Band gap and mean nearest-neighbour distance for a set of crystals that contain scandium

The table lists the band gap and mean nearest-neighbour distance of 10 crystals that contain scandium, calculated with LDA in CP2K 2026.2. Unlike the other columns, the mean atomic mass is determined by the formula alone and was not calculated.

```
crystal,structure,band gap (eV),mean atomic mass (u),mean nearest-neighbour distance (Å)
ScAl3C3,P6_3/mmc,0.00,23.1,2.0341
Sc2AlN3,C2/m,0.21,26.5,2.1152
Sc3AlN4,I4/mmm,0.17,27.2,2.1283
YSc6N7,R-3m,0.00,32.6,2.2370
ScP,zinc blende,1.47,38.0,2.5183
ScAlGaInN4,Pm,1.93,39.1,1.9453
Sc2GaInN4,Pmmm,0.16,41.3,2.1688
YScS2,P4/mmm,0.00,49.5,2.6323
ScAl2Ga3As6,P31m,0.84,63.1,2.4461
ScInGe2Te5,P-3m1,0.00,104.8,2.8327
```

- No crystal in the table exceeds the mean nearest-neighbour distance of ScInGe2Te5 (2.8327 Å), and none falls below that of ScAlGaInN4 (1.9453 Å).
- A higher mean atomic mass is, for most entries, accompanied by a larger mean nearest-neighbour distance.
- The trend does not hold for ScAlGaInN4 and Sc3AlN4. Although the mean atomic mass of ScAlGaInN4, 39.1 u, is higher than that of Sc3AlN4, 27.2 u, the mean nearest-neighbour distance of ScAlGaInN4 (1.9453 Å) is smaller than that of Sc3AlN4 (2.1283 Å).
- Likewise, Sc2GaInN4 combines a higher mean atomic mass than ScP (41.3 u versus 38.0 u) with a smaller mean nearest-neighbour distance (2.1688 Å versus 2.5183 Å).

Band gaps calculated with LDA are usually smaller than measured ones.